**The mean nearest-neighbour distance and surface energy of films with (100) faces that contain oxygen**

We calculate the mean nearest-neighbour distance and surface energy of 10 films with (100) faces that contain oxygen with rigid-ion Morse in LAMMPS, and the following table reports the results.

```
crystal	crystal structure	film	mean nearest-neighbour distance (Å)	surface energy (J/m²)
MgSiO3(100)	C2/m	6.3 Å	1.71	0.9
TiSnO4(100)	I-4m2	3.9 Å	1.89	1.6
Li2SnO3(100)	Cmc2_1	10.1 Å	1.92	0.7
GeO2(100)	Pbcn	4.3 Å	1.74	2.7
MgZn4O5(100)	C2/m	4.3 Å	1.91	2.9
CaZrO3(100)	Pnma	8.7 Å	2.12	2.1
ZrSiO4(100)	I-4m2	5.6 Å	1.78	1.7
Sc2O3(100)	C2/m	5.6 Å	2.08	1.5
SiGeO4(100)	C2/m	13.1 Å	1.76	1.5
MgZn2O3(100)	C2/m	8.9 Å	2.03	2.0
```

For the surface energy, MgZn4O5(100) marks the upper end of the table at 2.9 J/m², and Li2SnO3(100) marks the lower end at 0.7 J/m². Knowing the mean nearest-neighbour distance of a crystal in this table tells little about its surface energy. A near match in mean nearest-neighbour distance between Li2SnO3(100) (1.92 Å) and MgZn4O5(100) (1.91 Å) does not carry over to the surface energy, which is 0.7 J/m² for the one and 2.9 J/m² for the other.